### Calculated lattice parameter a, longitudinal speed of sound and elastic constant C11 of crystals of space group P3m1 that contain germanium

Each row is one of 12 crystals of space group P3m1 that contain germanium, and the columns give its lattice parameter a, longitudinal speed of sound and elastic constant C11 as calculated with LDA using CP2K.

```
crystal,a (Å),longitudinal speed of sound (km/s),C11 (GPa)
GeSnSeS,3.74,3.2,59.2
Ge2SnTe3,4.23,3.6,99.9
Ge2SnTe2Se,4.14,3.6,103.6
Ge2SnSe3,3.97,3.9,115.1
Ge2SnS3,3.81,4.4,118.3
GeSn2C,3.84,4.6,129.2
Ge3C,3.55,5.6,168.9
Si3Ge2Sn,3.98,5.9,154.5
SiGe,3.87,6.4,175.4
MgGeN2,3.18,7.5,266.9
Si5Ge,3.83,7.8,187.1
GeC,3.18,8.3,447.8
```

As a rule, the higher the elastic constant C11, the higher the longitudinal speed of sound, though not without exceptions. An exception is Ge3C: its elastic constant C11 is higher than that of Si3Ge2Sn (168.9 GPa against 154.5 GPa), yet its longitudinal speed of sound is lower (5.6 km/s against 5.9 km/s). The 7 crystals that contain tin have a mean longitudinal speed of sound of 4.2 km/s, the others one of 7.1 km/s. GeC has the highest longitudinal speed of sound, 8.3 km/s, and GeSnSeS the lowest, 3.2 km/s. A series in which one element moves down its group shows the longitudinal speed of sound decreasing at every step: Ge2SnS3 4.4 km/s, Ge2SnSe3 3.9 km/s, Ge2SnTe3 3.6 km/s.